Calculations with PBEsol+D3 in GPAW supplied the band gap, ionisation energy and electron affinity of the 10 films with (010) faces shown in the table. The crystal structures were relaxed beforehand with PBEsol.

| crystal | crystal structure | film | band gap (eV) | ionisation energy (eV) | electron affinity (eV) |
|---|---|---|---|---|---|
| SnSiO4(010) | P2_1/c | 4.6 Å | 2.1 | 7.918 | 5.826 |
| AlGaAsP(010) | Pmc2_1 | 13.6 Å | 1.0 | 5.171 | 4.204 |
| Si2GeSnC2(010) | Cm | 6.9 Å | 0.2 | 4.816 | 4.579 |
| AlGa2In3As3P3(010) | Cm | 12.2 Å | 1.0 | 4.973 | 3.983 |
| Al2BAs2P(010) | – | 11 Å, P at the surface | 0.6 | 4.695 | 4.117 |
| Ga5As3P2(010) | Cm | 5.9 Å | 0.2 | 5.176 | 4.970 |
| MgCd3Se2S2(010) | Cm | 6.3 Å | 1.9 | 5.921 | 3.987 |
| MgGeAs2(010) | Pna2_1 | 8.4 Å | 1.1 | 5.243 | 4.187 |
| SiGeO4(010) | Cmmm | 12.3 Å | 2.3 | 7.814 | 5.465 |
| AlGaInAs3(010) | Imm2 | 8.2 Å | 0.9 | 5.039 | 4.103 |

Although their ionisation energy is almost equal (5.176 eV for Ga5As3P2(010), 5.243 eV for MgGeAs2(010)), the two crystals differ markedly in band gap, with 0.2 eV and 1.1 eV. A higher ionisation energy tends to go with a larger band gap, although not in every case. One departure from the trend concerns Ga5As3P2(010) and AlGa2In3As3P3(010). The ionisation energy is 5.176 eV for Ga5As3P2(010) and 4.973 eV for AlGa2In3As3P3(010), while the band gap is 0.2 eV and 1.0 eV respectively, so the band gap of Ga5As3P2(010) is smaller.